**Calculated band gap, ionisation energy and electron affinity of single layers**

Listed here are 14 single layers with their band gap, ionisation energy and electron affinity, calculated at the HSE06@PBE level using GPAW 26.7.0. The crystal structures were relaxed beforehand with a different method, PBEsol.

| crystal | band gap (eV) | ionisation energy (eV) | electron affinity (eV) |
|---|---|---|---|
| CaAl2S4 | 2.86 | 6.0 | 3.175 |
| Al2PBr | 1.02 | 5.1 | 4.129 |
| In2Cd2O5 | 2.04 | 8.9 | 6.844 |
| ZnGeBr6 | 2.62 | 7.7 | 5.110 |
| AlN | 4.08 | 6.2 | 2.141 |
| ZrHfS4 | 2.05 | 6.9 | 4.842 |
| ZrTe2O8 | 4.74 | 10.4 | 5.662 |
| HfO2 | 6.82 | 9.1 | 2.289 |
| AlB3N4 | 5.13 | 6.4 | 1.283 |
| ZrTe2 | 0.92 | 5.7 | 4.797 |
| Zr3PtSe8 | 0.97 | 5.7 | 4.739 |
| ZnAl2O4 | 3.71 | 6.2 | 2.506 |
| Pt2Se3S | 2.02 | 6.2 | 4.215 |
| In2SbAsTe3Se3 | 0.87 | 5.6 | 4.775 |

A larger band gap usually goes together with a higher ionisation energy in this table. AlN does not fit this tendency: its band gap is larger than that of In2Cd2O5 (4.08 eV against 2.04 eV), yet its ionisation energy is lower (6.2 eV against 8.9 eV). With a band gap of 2.04 eV, In2Cd2O5 is close to Pt2Se3S at 2.02 eV. Their ionisation energies, 8.9 eV and 6.2 eV, are clearly different. Taking the 4 crystals that contain oxygen as a group, I obtain a mean ionisation energy of 8.7 eV, against 6.2 eV for all other entries. Among these crystals, the ionisation energy reaches its maximum of 10.4 eV for ZrTe2O8 and its minimum of 5.1 eV for Al2PBr.